# Table of transverse speed of sound and shear modulus for crystals that contain indium

For 12 crystals that contain indium, the transverse speed of sound and shear modulus were calculated with PET-OMat-S, using UPET, and the results are collected in the following table.

| crystal | structure | transverse speed of sound (km/s) | shear modulus (GPa) |
|---|---|---|---|
| La2Ga3In9 | Cm | 1.77 | 21.60 |
| LaIn2Ni | Cmmm | 1.90 | 26.49 |
| AlGa2In3As6 | P1 | 2.43 | 29.69 |
| GaIn3P4 | Amm2 | 2.72 | 33.01 |
| GaInAsP | Pmm2 | 2.64 | 33.53 |
| AlIn3SbN3 | Pm | 2.38 | 35.38 |
| LiIn2Ru | Heusler | 2.14 | 36.87 |
| YGaIn2O6 | P-6m2 | 2.79 | 46.29 |
| MnAlInCo | Imma | 2.52 | 46.81 |
| Al2In7Ni6 | R3 | 2.52 | 49.21 |
| Sc3AlInN5 | C2/m | 4.94 | 124.89 |
| Al2InN3 | P-3m1 | 4.70 | 129.93 |

Of the crystals listed, Al2InN3 has the highest shear modulus, 129.93 GPa, and La2Ga3In9 the lowest, 21.60 GPa. As the shear modulus increases, the transverse speed of sound mostly increases too. Not every pair follows this pattern. For LiIn2Ru the shear modulus is 36.87 GPa and for GaIn3P4 it is 33.01 GPa, so LiIn2Ru has the higher shear modulus, yet the transverse speed of sound of LiIn2Ru, 2.14 km/s, is lower than the 2.72 km/s of GaIn3P4. Likewise, Al2In7Ni6 has a higher shear modulus than YGaIn2O6, 49.21 GPa as opposed to 46.29 GPa, but its transverse speed of sound of 2.52 km/s is lower than that of YGaIn2O6, which is 2.79 km/s. Separating the 3 crystals that contain nitrogen from the others gives mean shear moduli of 96.73 GPa and 35.94 GPa, respectively.